### Numerical results for crystals that contain titanium: maximum zone-centre phonon frequency without LO shift, mean nearest-neighbour distance and density

Calculations with PET-MAD-S 1.6 in UPET gave the maximum zone-centre phonon frequency without LO shift, mean nearest-neighbour distance and density of 16 crystals that contain titanium, which the table reports. The calculations do not determine the mean atomic mass, which the formula gives.

| crystal | mean atomic mass (u) | max. phonon at Γ, no LO shift (cm⁻¹) | mean nearest-neighbour distance (Å) | density (g/cm³) |
|---|---|---|---|---|
| Ti7Ir (Pm-3) | 65.91 | 313.67 | 2.54 | 6.66 |
| Ti3SeS2 (Cm) | 47.78 | 355.75 | 2.48 | 5.07 |
| HfTiSi2 (Pmmm) | 70.63 | 360.15 | 2.67 | 7.35 |
| Ti3NbSi2Ge2 (Pmmm) | 54.74 | 374.46 | 2.61 | 5.89 |
| Hf2TiMoSi4 (Pmmm) | 76.64 | 380.91 | 2.59 | 8.03 |
| ZrTi3Si4 (Pmmm) | 43.40 | 385.87 | 2.63 | 4.67 |
| ZrTi2NbSi4 (Pmm2) | 49.03 | 391.90 | 2.59 | 5.10 |
| Zr3HfTiN5 (Cm) | 57.01 | 535.35 | 2.22 | 8.17 |
| Hf2TiNbN4 (I-4m2) | 69.22 | 545.89 | 2.20 | 10.49 |
| HfTiN (Cmmm) | 80.12 | 601.74 | 2.13 | 9.64 |
| TiRuCN (R3m) | 43.74 | 631.60 | 2.01 | 7.04 |
| TiNb3N4 (Imm2) | 47.83 | 647.92 | 2.20 | 7.48 |
| Ti2Ta3V2C7 (R-3m) | 58.90 | 692.87 | 2.16 | 9.56 |
| TiRu2WO8 (P2/m) | 46.82 | 732.18 | 1.94 | 7.25 |
| TiMoBi2O8 (C2) | 57.48 | 821.73 | 1.91 | 7.30 |
| TiBN2Cl (I-4m2) | 24.43 | 1585.96 | 1.75 | 3.35 |

Across the table, the mean atomic mass mostly increases with the density. The tendency does not hold for TiNb3N4 compared with Ti7Ir. Although the density of TiNb3N4 is higher, at 7.48 g/cm³ against 6.66 g/cm³, its mean atomic mass of 47.83 u is lower than the 65.91 u of Ti7Ir.

Density equals mean atomic mass over volume per atom. For Ti7Ir the volume per atom is 16.4 Å³, for TiNb3N4 it is 10.6 Å³. The extra room taken by the atoms of Ti7Ir makes it less dense than TiNb3N4 despite their greater mass. Averaged over the 5 crystals that contain hafnium, the density is 8.74 g/cm³. For the remaining crystals it is 6.31 g/cm³. Hf2TiNbN4 shows the highest density in the table, 10.49 g/cm³. The lowest density, 3.35 g/cm³, belongs to TiBN2Cl.